## Distance to the site's neighbours and substitution energy across gallium-doped crystals

This table lists 17 gallium-doped crystals. For each one it gives the distance to the site's neighbours and substitution energy. All values were calculated with PET-OMat-S in UPET 0.3.1.

```
crystal    crystal structure                             defect  mean distance to neighbours (Å)  substitution energy (eV)
La5Sb3              P6_3/mcm         Ga-doped, cell of 32 atoms                             3.37                      1.73
InPd3                 I4/mmm         Ga-doped, cell of 32 atoms                             2.81                      0.04
AuSn2                   Pbca         Ga-doped, cell of 24 atoms                             2.77                      0.03
MgCd3Te4                 R3m         Ga-doped, cell of 32 atoms                             2.75                      0.66
Ti4Sb3                 I-43d         Ga-doped, cell of 28 atoms                             2.75                      0.21
V3Al                   Pm-3n         Ga-doped, cell of 32 atoms                             2.69                     -0.14
SnSe2                      –  Ga-doped, sheet, cell of 36 atoms                             2.67                      0.40
WSi2                  P6_222         Ga-doped, cell of 27 atoms                             2.66                      0.27
SiGe7                   Amm2         Ga-doped, cell of 32 atoms                             2.48                      0.09
Si3Ge5Sn2                 Cm         Ga-doped, cell of 30 atoms                             2.48                     -0.21
Zn2SeS                P6_3mc         Ga-doped, cell of 32 atoms                             2.44                      0.91
SiGe3                   P3m1         Ga-doped, cell of 32 atoms                             2.43                      0.26
SiGe                   P-6m2         Ga-doped, cell of 32 atoms                             2.42                      0.30
BaIn2O4               P2_1/m         Ga-doped, cell of 28 atoms                             2.11                     -0.14
SiSn3C4                P-43m         Ga-doped, cell of 32 atoms                             2.09                     -0.15
IrO2                  rutile         Ga-doped, cell of 24 atoms                             2.00                     -2.46
Si3GeO8                 Cmmm         Ga-doped, cell of 24 atoms                             1.94                      4.47
```

What about the substitution energy and the distance to the site's neighbours? In this table I don't see a clear link between them. There are 3 crystals here that contain oxygen. On average their distance to the site's neighbours is 2.02 Å, against 2.63 Å for the remaining ones. For the distance to the site's neighbours, the two ends are Ga-doped La5Sb3 at 3.37 Å and Ga-doped Si3GeO8 at 1.94 Å.

The defect energies are for neutral defects. The reference is the pure elements, which the atoms are exchanged with.